Below are the mean nearest-neighbour distance and minimum direct gap of 8 crystals that contain aluminium. The calculations used PBEsol as implemented in VASP.

| crystal | structure | mean nearest-neighbour distance (Å) | minimum direct gap (eV) |
|---|---|---|---|
| LuTa2AlO8 | P2 | 1.9351 | 3.900 |
| YSc2AlO6 | Cm | 1.9788 | 3.701 |
| TaAlO4 | I4_1/a | 1.8246 | 3.570 |
| MgTiAl2O6 | R-3 | 1.8744 | 3.387 |
| LaTiAlPbO6 | F-43m | 2.0682 | 2.724 |
| SrAl2Te4 | I422 | 2.7546 | 1.508 |
| Al2Ga2AsP3 | R3m | 2.3707 | 1.427 |
| Al3InAs4 | Pmm2 | 2.4771 | 1.170 |

The mean nearest-neighbour distance ranges from 1.8246 Å for TaAlO4 to 2.7546 Å for SrAl2Te4. Crystals with a larger minimum direct gap mostly have a smaller mean nearest-neighbour distance. The tendency does not hold for LuTa2AlO8 and TaAlO4. Although LuTa2AlO8 has a larger minimum direct gap (3.900 eV against 3.570 eV), its mean nearest-neighbour distance of 1.9351 Å is larger than the 1.8246 Å of TaAlO4. YSc2AlO6 and MgTiAl2O6 also go against the tendency. With 3.701 eV, YSc2AlO6 has a larger minimum direct gap than MgTiAl2O6 with 3.387 eV. Its mean nearest-neighbour distance is nevertheless larger: 1.9788 Å against 1.8744 Å. The calculations do not tell us if every crystal here can be made. Some of them have not been made and exist only on paper.